**Comparison of sheets that contain tellurium by mean nearest-neighbour distance, effective electron mass and effective hole mass**

This entry collects 7 sheets that contain tellurium. For each one, the mean nearest-neighbour distance, effective electron mass and effective hole mass were calculated with LDA, and the runs were done in CP2K.

| crystal | form | mean nearest-neighbour distance (Å) | electron mass (mₑ) | hole mass (mₑ) |
|---|---|---|---|---|
| BiSbTe3 | single layer | 3.03 | 0.09 | 0.4 |
| MoTe2 | 2 layers | 2.71 | 0.53 | 2.9 |
| MoTeS | single layer | 2.50 | 0.64 | 4.0 |
| Bi2TeSeS | single layer | 2.91 | 0.10 | 0.6 |
| As2Te2S | single layer | 2.72 | 0.09 | 0.4 |
| SnSb2Te4 | single layer | 3.02 | 0.10 | 0.1 |
| BiSbTeSe2 | 2 layers | 2.87 | 0.09 | 0.3 |

As a rough rule in this set, the larger the mean nearest-neighbour distance, the smaller the effective hole mass, with some pairs breaking the pattern. A case that breaks the pattern is BiSbTe3. Its mean nearest-neighbour distance of 3.03 Å is larger than the 2.87 Å of BiSbTeSe2, and yet its effective hole mass, at 0.4 mₑ, is larger than the 0.3 mₑ of BiSbTeSe2. MoTe2 and As2Te2S have nearly the same mean nearest-neighbour distance (2.71 Å and 2.72 Å), but their effective hole masses differ clearly: 2.9 mₑ against 0.4 mₑ.